Listed below are 11 sheets that contain gallium with their band gap, density of states near the Fermi level and mean nearest-neighbour distance, all calculated in VASP with PBEsol.

| crystal | band gap (eV) | DOS within 0.2 eV of the Fermi level (states/eV per atom) | mean nearest-neighbour distance (Å) |
|---|---|---|---|
| Ga2Te2S | 0.00 | 0.4 | 2.6134 |
| GaAuSeS | 0.00 | 0.6 | 2.4068 |
| GaSb | 0.00 | 0.4 | 2.7497 |
| GaGeSbTe4 | 0.00 | 0.4 | 2.8609 |
| KGaSeS | 0.00 | 1.2 | 2.7422 |
| NaGaSeS | 0.00 | 1.4 | 2.5701 |
| Na3Ga3Te2Se4 | 0.00 | 0.3 | 2.5494 |
| GaHgSe2 | 0.00 | 0.5 | 2.5360 |
| NaGaTeSe | 0.00 | 1.1 | 2.7341 |
| Ga3Hg3Te2Se4 | 0.00 | 0.2 | 2.5182 |
| LiGaSeS | 0.00 | 1.1 | 2.4399 |

Of the crystals listed, GaGeSbTe4 has the largest mean nearest-neighbour distance, at 2.8609 Å, and GaAuSeS the smallest, at 2.4068 Å. Across these crystals, the density of states near the Fermi level gives no clear guide to the mean nearest-neighbour distance.